**The band gaps of crystals of three elements from calculation**

Below are the band gaps of 10 crystals of three elements. They were calculated, not measured. The method was r2SCAN, and the program was Quantum ESPRESSO. Before these calculations, all structures were relaxed with PBE. The column of mean atomic mass was not calculated. It is derived from each formula.

```
crystal                    band gap (eV)  mean atomic mass (u)
Li4SO3 (P3m1)                      0.247                    13
ZrTiH4 (C2/m)                      0.000                    24
ZrTiO4 (I4_1/amd)                  3.938                    34
LaAlO3 (cubic perovskite)          3.832                    43
ZrHfH4 (C2/m)                      0.000                    46
TiAlCo2 (P4/mmm)                   0.000                    48
Rb2PdCl6 (Fm-3m)                   1.484                    54
TiPtSi2 (P4/mmm)                   0.000                    75
NaCuI2 (P4/mmm)                    0.612                    85
Cu3AgPt (R3m)                      0.000                    99
```

The band gap and the mean atomic mass show no clear relation in this table. Taken together, the 3 crystals that contain oxygen average 2.672 eV in band gap. The remaining crystals average 0.299 eV.